Computed formation energy, volume per atom and minimum direct gap for crystals of four elements

For 15 crystals of four elements, the formation energy, volume per atom and minimum direct gap come from calculations with PBE+D3 in CP2K 2026.2. The table collects them.

| crystal | formation energy (eV/atom) | volume per atom (Å³) | minimum direct gap (eV) |
|---|---|---|---|
| Zn3CdHg2Te6 (Cm) | -0.288 | 31.9 | 0.24 |
| AlGaInAs3 (Cm) | -0.361 | 25.1 | 0.40 |
| Cd4SiSnO8 (F-43m) | -1.483 | 13.3 | 0.45 |
| NaTlSb2Te4 (C2/m) | -0.380 | 32.7 | 0.70 |
| NaTlSb2Se4 (C2/m) | -0.546 | 27.5 | 0.76 |
| Zn3CdHg2S6 (Cm) | -0.600 | 22.4 | 0.77 |
| MgZnCdO3 (Cm) | -1.692 | 13.5 | 0.86 |
| Zn2Cd2SeS3 (Pm) | -0.752 | 23.2 | 0.90 |
| AlGaIn2S6 (R3) | -0.804 | 20.0 | 1.02 |
| Zn3Cd5SeS7 (R3m) | -0.778 | 23.6 | 1.13 |
| SiGeAs2Cl2 (C2) | -0.194 | 30.5 | 1.25 |
| Al3GaAs2P2 (R3m) | -0.529 | 21.9 | 1.58 |
| Ba2BiSbO6 (R-3) | -1.988 | 16.5 | 2.15 |
| NaGaH4O4 (P2/m) | -1.334 | 9.2 | 2.93 |
| Zn4B3SbO10 (Cm) | -1.755 | 11.6 | 3.03 |

SiGeAs2Cl2 has the highest formation energy in the table, -0.194 eV/atom. Ba2BiSbO6 has the lowest, -1.988 eV/atom. The volume per atom and the formation energy tend to rise together. A larger volume per atom usually comes with a higher formation energy. Ba2BiSbO6 and NaGaH4O4 go against this. Ba2BiSbO6 has a larger volume per atom (16.5 Å³ against 9.2 Å³), yet its formation energy is lower (-1.988 eV/atom against -1.334 eV/atom). The 5 crystals that contain oxygen have a mean formation energy of -1.650 eV/atom. The others have a mean of -0.523 eV/atom.